## Crystals of three elements: calculated density and elastic constant C12

The density and elastic constant C12 shown below for 9 crystals of three elements were calculated with SevenNet-0, with every run done in SevenNet.

```
crystal	structure	density (g/cm³)	C12 (GPa)
Hf6TaC7	R-3m	12.82	153
TiMoGe	R3m	6.66	132
NdRuO3	cubic perovskite	7.81	132
Os2As2O7	Fd-3m	8.20	182
YGa4N5	R-3m	6.72	180
Ba3SiS	Pm-3m	3.85	2
TaSi3Ge4	P-43m	5.03	81
Ti4C3N	Pm-3m	5.01	146
Nb2CrFe	P4/mmm	8.49	160
```

On the whole, the higher the elastic constant C12, the higher the density. Compare Os2As2O7 and Hf6TaC7. The elastic constant C12 of Os2As2O7 (182 GPa) is higher than that of Hf6TaC7 (153 GPa), but the density of Os2As2O7 (8.20 g/cm³) is lower than that of Hf6TaC7 (12.82 g/cm³).